### Data set of point defects in crystals that contain carbon with distance to the site's neighbours and substitution energy

The data set covers 12 point defects in crystals that contain carbon. For each of them it gives the distance to the site's neighbours and substitution energy, calculated with PBEsol using VASP.

| crystal | crystal structure | defect | mean distance to neighbours (Å) | substitution energy (eV) |
|---|---|---|---|---|
| Si2Ge3C | Cm | Bi-doped, cell of 36 atoms | 2.300 | 1.757 |
| Nb2PC | P6_3/mmc | Br-doped, cell of 32 atoms | 2.693 | 2.118 |
| TaNbC2 | P4/mmm | Hf-doped, cell of 32 atoms | 2.240 | −0.934 |
| ZnGeCS | I2_12_12_1 | Sb-doped, cell of 32 atoms | 2.557 | 2.723 |
| Ge2SnC | R3m | Si-doped, cell of 28 atoms | 2.402 | −0.012 |
| Zr3CN2 | I4/mmm | Cl-doped, cell of 30 atoms | 2.535 | 3.276 |
| HfTiC | Cmmm | Zr-doped, cell of 24 atoms | 2.245 | 0.413 |
| Si4GeSn2C5 | Pm | Bi-doped, cell of 24 atoms | 2.542 | 0.824 |
| HfNbCN | R3m | Zr-doped, cell of 28 atoms | 2.264 | −0.984 |
| Si4SnC5 | R3m | N-doped, cell of 30 atoms | 1.936 | −0.361 |
| NbSi3C4 | P3m1 | Al-doped, cell of 32 atoms | 1.993 | 0.532 |
| Si3C | R3m | Al-doped, cell of 28 atoms | 2.116 | −1.097 |

At the top end of the distance to the site's neighbours range stands Br-doped Nb2PC with 2.693 Å. The bottom end is N-doped Si4SnC5 with 1.936 Å. Across the table, a higher substitution energy is mostly found in crystals whose distance to the site's neighbours is larger.

For Zr-doped HfNbCN and Al-doped NbSi3C4 the tendency is reversed: distance to the site's neighbours 2.264 Å against 1.993 Å, substitution energy −0.984 eV against 0.532 eV, so Zr-doped HfNbCN has the larger distance to the site's neighbours but the lower substitution energy. For Cl-doped Zr3CN2 the distance to the site's neighbours is 2.535 Å, for Bi-doped Si4GeSn2C5 it is 2.542 Å, almost the same. The substitution energy differs clearly, with 3.276 eV for Cl-doped Zr3CN2 and 0.824 eV for Bi-doped Si4GeSn2C5.

All defects are taken as neutral. Their energies refer to exchange of atoms with the pure elements.